# Minimum optical phonon frequency, mean nearest-neighbour distance and maximum zone-centre phonon frequency without LO shift for a set of crystals of two elements

Here are calculated values for 6 crystals of two elements, covering minimum optical phonon frequency, mean nearest-neighbour distance and maximum zone-centre phonon frequency without LO shift, obtained with r2SCAN using the unnamed code.

```
crystal  structure  min. optical phonon at Γ (cm⁻¹)  mean nearest-neighbour distance (Å)  max. phonon at Γ, no LO shift (cm⁻¹)
SrCu5       P6/mmm                             82.3                               2.5802                                 246.6
NbW4          R-3m                            163.9                               2.7502                                 254.8
MgZr3       I4/mmm                            104.8                               3.1381                                 267.6
CaSi          Cmcm                            150.3                               2.7641                                 379.6
TaCr2     P6_3/mmc                             84.8                               2.5487                                 393.5
ThO2        rutile                             67.0                               2.3239                                 665.0
```

The minimum optical phonon frequency spans from 67.0 cm⁻¹ for ThO2 up to 163.9 cm⁻¹ for NbW4. As a rough rule in this table, the minimum optical phonon frequency is higher for crystals whose mean nearest-neighbour distance is larger, although not every pair follows it. One pair that goes against the trend is MgZr3 and NbW4. The mean nearest-neighbour distance is 3.1381 Å for MgZr3 and 2.7502 Å for NbW4, while the minimum optical phonon frequency is 104.8 cm⁻¹ and 163.9 cm⁻¹, so the minimum optical phonon frequency of MgZr3 is lower despite its larger mean nearest-neighbour distance.